For 16 crystals that contain silicon, the table gives the volume per atom, density and formation energy as calculated in the unnamed code at the r2SCAN level. Mean atomic masses need no calculation of the kind above. They are read off the chemical formula.

```
crystal          structure  volume per atom (Å³)  mean atomic mass (u)  density (g/cm³)  formation energy (eV/atom)
Ti3VSi8                 Cm                  13.8                 34.94            4.202                      -0.476
SiO2              fluorite                   7.7                 20.03            4.298                      -1.668
KAgSiO3               C2/c                  14.0                 37.18            4.420                      -1.945
TaSi7C8                R3m                  10.8                 29.60            4.535                      -0.237
ZrTi2VSi4             Pmm2                  15.4                 43.78            4.727                      -0.464
NbSiC2              P6_3mc                  12.3                 36.25            4.883                       0.033
VSi                   Pnma                  13.0                 39.51            5.060                      -0.422
Co3Pd2Si10            R-3m                  13.7                 44.70            5.399                      -0.313
SiSnPb2P4              I-4                  25.0                 85.64            5.678                       0.017
Zn2SiO4               Pbam                   9.1                 31.83            5.813                      -2.087
Ti2TaSi2            P4/mbm                  15.2                 66.57            7.270                      -0.797
Co3Mo3Si2Ge2            Pm                  13.9                 66.61            7.952                      -0.092
CoPdSiGe                Pm                  13.7                 66.52            8.054                      -0.359
Pt2SiGe3             Pn-3m                  17.6                106.02            9.977                      -0.289
PtRhSi        half-Heusler                  14.8                108.69           12.200                      -0.866
TaWSi                 P3m1                  16.6                130.96           13.138                       0.253
```

- The density is highest for TaWSi, at 13.138 g/cm³, and lowest for Ti3VSi8, at 4.202 g/cm³.
- The density and the mean atomic mass tend to rise together: a higher density usually comes with a higher mean atomic mass.
- Zn2SiO4 and ZrTi2VSi4 go against this tendency. Zn2SiO4 has the higher density (5.813 g/cm³ against 4.727 g/cm³), yet its mean atomic mass is lower: 31.83 u against 43.78 u.
- Comparing ZrTi2VSi4 with Zn2SiO4, the heavier atoms point to a higher density for ZrTi2VSi4. The larger volume per atom of ZrTi2VSi4, 15.4 Å³ against 9.1 Å³, reverses this and makes ZrTi2VSi4 the less dense crystal.
- The 3 crystals that contain vanadium have a mean density of 4.663 g/cm³, the others a mean of 7.201 g/cm³.